### Formation energy and Debye temperature for crystals of space group Pmm2

This table collects calculated formation energy and Debye temperature for 12 crystals of space group Pmm2, obtained with MACE-MPA-0+D3(BJ) as implemented in MACE 0.3.16.

```
crystal,formation energy (eV/atom),elastic Debye temperature (K)
Hg8Te6SeS,-0.114,128.66
TaNb3Sb4,-0.132,340.13
ZnCdHg2Te4,-0.225,147.92
Cd8Te6SeS,-0.413,151.96
SrHgPBr,-0.958,180.20
Zn2Cd2GePbO8,-1.400,342.31
Zn2Cd2GeSnO8,-1.577,396.75
Li2TaNbO6,-2.701,482.58
ZrHfSeO3,-2.926,330.09
SrZr2PbO6,-3.041,401.44
Ca2ScNbO6,-3.189,493.15
BaHf2PbO6,-3.204,412.71
```

- Of all entries, Hg8Te6SeS has the highest formation energy (-0.114 eV/atom) and BaHf2PbO6 the lowest (-3.204 eV/atom).
- Where the Debye temperature is higher, the formation energy is in most cases lower.
- One case against the tendency: TaNb3Sb4, with a higher Debye temperature than Cd8Te6SeS (340.13 K against 151.96 K), has a formation energy of -0.132 eV/atom, which is higher than the -0.413 eV/atom of Cd8Te6SeS.
- Zn2Cd2GeSnO8 and SrZr2PbO6 have nearly the same Debye temperature (396.75 K and 401.44 K) but clearly different values of formation energy (-1.577 eV/atom and -3.041 eV/atom).
- Split by whether they contain oxygen, the crystals give mean values of formation energy of -2.577 eV/atom for the 7 that do and -0.368 eV/atom for those that do not.